# Band gap and volume per atom, computed for crystals of space group P4/nmm

SIESTA 5.4.2 calculations with PW91 supplied the band gap and volume per atom of the 16 crystals of space group P4/nmm tabulated below.

| crystal | band gap (eV) | volume per atom (Å³) |
|---|---|---|
| PdSiGe | 0.00 | 17.06 |
| CaMnBi2 | 0.00 | 27.69 |
| KMgSb | 1.28 | 32.63 |
| LaZnPO | 0.70 | 18.37 |
| PdIrGe | 0.00 | 16.22 |
| NbPO5 | 3.08 | 12.38 |
| KMgAs | 1.15 | 27.60 |
| LaOF | 4.34 | 16.24 |
| LaClO | 4.07 | 19.94 |
| PdMoGe | 0.00 | 16.33 |
| TiCu | 0.00 | 14.32 |
| TaPO5 | 3.69 | 12.15 |
| LiZr | 0.00 | 21.57 |
| KMgP | 1.69 | 25.52 |
| KMgBi | 0.40 | 34.52 |
| LiTi | 0.00 | 18.31 |

- No uniform direction appears in the band gap down the group: KMgP 1.69 eV, KMgAs 1.15 eV, KMgSb 1.28 eV, KMgBi 0.40 eV.
- In this set, the band gap does not follow the volume per atom in any recognizable way.
- Similar volume per atom does not imply similar band gap: LaOF (16.24 Å³, 4.34 eV) and PdMoGe (16.33 Å³, 0.00 eV) show this.

Usually, PW91 gives band gaps smaller than those measured.